## Calculated formation energy, minimum optical phonon frequency, mean nearest-neighbour distance and Fermi velocity of crystals that contain niobium

This table covers 13 crystals that contain niobium. For each crystal it gives the formation energy, minimum optical phonon frequency, mean nearest-neighbour distance and Fermi velocity. The values come from calculations with PBE, run in GPAW 26.7.0.

| crystal | structure | formation energy (eV/atom) | min. optical phonon at Γ (cm⁻¹) | mean nearest-neighbour distance (Å) | mean Fermi velocity (×10⁵ m/s) |
|---|---|---|---|---|---|
| NbSiC2 | R3m | 0.0980 | 141 | 1.9674 | 3.28 |
| NbMn | Cmmm | 0.0828 | 191 | 2.5896 | 3.78 |
| TaNb3 | Fm-3m | −0.0031 | 144 | 2.8656 | 5.21 |
| TaNbSi | P3m1 | −0.0381 | 131 | 2.5581 | 5.04 |
| TaNbW2 | Pmmm | −0.0573 | 139 | 2.8001 | 6.51 |
| NbW2 | I4/mmm | −0.0674 | 154 | 2.7691 | 7.91 |
| NbMo | Cmmm | −0.0833 | 189 | 2.7769 | 7.49 |
| Nb2Mo | I4/mmm | −0.1005 | 183 | 2.7840 | 5.43 |
| NbRe | Cmmm | −0.1605 | 148 | 2.7593 | 6.88 |
| NbAl2Ni | I-4m2 | −0.2756 | 128 | 2.6908 | 2.86 |
| TiNbGe2 | Cmmm | −0.3484 | 26 | 2.6272 | 4.05 |
| TiNbC | P3m1 | −0.5926 | 178 | 2.1532 | 2.50 |
| NbMoCN | P3m1 | −0.5955 | 210 | 2.1951 | 3.56 |

The minimum optical phonon frequency ranges from 26 cm⁻¹ for TiNbGe2 to 210 cm⁻¹ for NbMoCN. The minimum optical phonon frequency does not follow the Fermi velocity in any clear way here. 3 crystals in the table contain molybdenum. Their mean minimum optical phonon frequency is 194 cm⁻¹. The mean for the other crystals is 138 cm⁻¹.